Crystals that contain germanium: minimum direct gaps

The minimum direct gaps below are computed values. We got them with r2SCAN+rVV10 in VASP, for 9 crystals that contain germanium. Before these runs, the structures had already been relaxed, using PBE. The mean atomic mass is here for reference. It's fixed by the formula, not computed.

```
crystal    structure  mean atomic mass (u)  minimum direct gap (eV)
Si2GeN4        I-42d                 26.40                      3.7
SiGeO4          Cmmm                 27.45                      3.6
ZrTi2GeO8        P-1                 32.30                      1.8
ZrGeO4         I-4m2                 37.98                      3.7
GeC         wurtzite                 42.32                      3.1
GeSnO4            Cc                 42.56                      3.3
Zr3Ge3N8          R3                 43.12                      1.6
GeSn3O8        I-42m                 46.40                      1.3
SiGe5           P3m1                 65.21                      0.4
```

Put the mean atomic mass next to the minimum direct gap. Mostly, when one goes up, the other goes down. Here's an exception. The mean atomic mass of GeSnO4, 42.56 u, is higher than the 32.30 u of ZrTi2GeO8. Even so, the minimum direct gap of GeSnO4 is larger: 3.3 eV, where ZrTi2GeO8 has 1.8 eV. Compare GeSnO4 and Zr3Ge3N8. The mean atomic mass is almost the same, 42.56 u and 43.12 u. The minimum direct gap isn't: 3.3 eV against 1.6 eV.